## Results for crystals that contain hafnium: band gap, effective electron mass and effective hole mass

Calculations with PBE in VASP 6.6.1 gave the band gap, effective electron mass and effective hole mass of 9 crystals that contain hafnium, which are listed in the table.

```
crystal	band gap (eV)	electron mass (mₑ)	hole mass (mₑ)
Sr2HfPbO6 (Amm2)	0.655	0.2	1.2
ZrHfS4 (I4_1/a)	1.071	0.3	0.5
ZrHf2GeO8 (P-4m2)	1.059	0.4	1.3
Hf2Ga2InN5 (R-3m)	0.572	0.4	0.5
Hf3GeO8 (Cmmm)	2.388	0.6	2.1
Hf2GeO6 (P-3m1)	1.929	0.7	1.0
HfPtSn (half-Heusler)	0.894	0.8	0.4
HfTiO4 (P-3m1)	3.450	1.2	1.4
CaSc2HfO6 (R3)	4.451	2.3	2.2
```

Crystals with a larger effective electron mass mostly had a larger band gap as well. HfPtSn and ZrHfS4 went against this tendency. HfPtSn had the larger effective electron mass (0.8 mₑ against 0.3 mₑ), yet its band gap (0.894 eV) was smaller than that of ZrHfS4 (1.071 eV).

PBE band gaps tend to underestimate the measured gaps. Some of the crystals here exist only on paper, and the calculations did not indicate which of them can be made.